# Table of minimum direct gap, volume per atom and density for crystals of two elements

For 18 crystals of two elements, we calculated the minimum direct gap, volume per atom and density with HISS, using the unnamed code, and collect the results in the following table. Unlike the other columns, the mean atomic mass does not come from the calculations but simply from the formula.

| crystal | minimum direct gap (eV) | volume per atom (Å³) | mean atomic mass (u) | density (g/cm³) |
|---|---|---|---|---|
| Na3P (ReO3 type) | 1.27 | 41.137 | 25.0 | 1.01 |
| Li3N (ReO3 type) | 3.16 | 14.133 | 8.7 | 1.02 |
| MgO (wurtzite) | 6.23 | 11.670 | 20.2 | 2.87 |
| BeO (wurtzite) | 11.00 | 6.760 | 12.5 | 3.07 |
| SiC (P3m1) | 4.48 | 10.134 | 20.0 | 3.29 |
| MgO2 (Pa-3) | 8.14 | 9.281 | 18.8 | 3.36 |
| BaS3 (P-42_1m) | 2.95 | 24.819 | 58.4 | 3.91 |
| ZnS (P6_3mc) | 3.94 | 19.580 | 48.7 | 4.13 |
| ZnS (zinc blende) | 3.93 | 19.572 | 48.7 | 4.13 |
| Cu3P (ReO3 type) | 1.60 | 21.233 | 55.4 | 4.33 |
| SnS (Pnma) | 1.97 | 25.255 | 75.4 | 4.96 |
| ZnS (rock salt) | 3.99 | 16.181 | 48.7 | 5.00 |
| BeSe (NiAs type) | 3.73 | 14.568 | 44.0 | 5.01 |
| Ga4C3 (R-3m) | 2.87 | 12.067 | 45.0 | 6.19 |
| Ta2O5 (Cmmm) | 5.12 | 13.589 | 63.1 | 7.71 |
| BiO2 (C2/c) | 3.32 | 13.999 | 80.3 | 9.53 |
| Au3N (ReO3 type) | 1.88 | 19.380 | 151.2 | 12.96 |
| PtN2 (Pa-3) | 3.75 | 8.970 | 74.4 | 13.77 |

Looking down the table, one sees that the minimum direct gap mostly runs opposite to the volume per atom: crystals with a larger volume per atom usually have a smaller minimum direct gap. The trend does not hold for ZnS (P6_3mc) and Ga4C3. Although ZnS (P6_3mc) has the larger volume per atom of the two (19.580 Å³ against 12.067 Å³), its minimum direct gap is larger than that of Ga4C3 (3.94 eV against 2.87 eV). Of all entries, BeO shows the largest minimum direct gap, at 11.00 eV, while Na3P shows the smallest minimum direct gap, at 1.27 eV.